So what we're looking at is refractive index at 589 nm, median optical transition energy, refractive index at 193 nm and extinction coefficient at 193 nm for 6 crystals that contain lead, all calculated with r2SCAN (shifted to the G0W0@HSE06 gap) in VASP.

| crystal | refractive index at 589 nm | median optical transition energy (eV) | refractive index at 193 nm | extinction coefficient at 193 nm |
|---|---|---|---|---|
| Pb3Te2Se (I4/mmm) | 6.62 | 2.56 | 1.2 | 1.17 |
| Ti2SnPbO6 (I4mm) | 2.39 | 7.83 | 2.9 | 1.04 |
| ZrSnPb2O6 (P4/mmm) | 2.39 | 7.29 | 2.5 | 1.30 |
| PbTiO3 (P4mm) | 2.38 | 8.06 | 3.1 | 1.42 |
| HfSnPb2O6 (P4/mmm) | 2.36 | 7.55 | 2.3 | 1.38 |
| TaAlPb2O6 (P4/mmm) | 2.36 | 7.99 | 3.3 | 1.60 |

Now compare median optical transition energy with refractive index at 193 nm: crystals with a higher median optical transition energy mostly have a higher refractive index at 193 nm too. If you compare PbTiO3 with TaAlPb2O6, it goes against the trend. PbTiO3 has the higher median optical transition energy (8.06 eV against 7.99 eV), and still its refractive index at 193 nm (3.1) is lower than that of TaAlPb2O6 (3.3).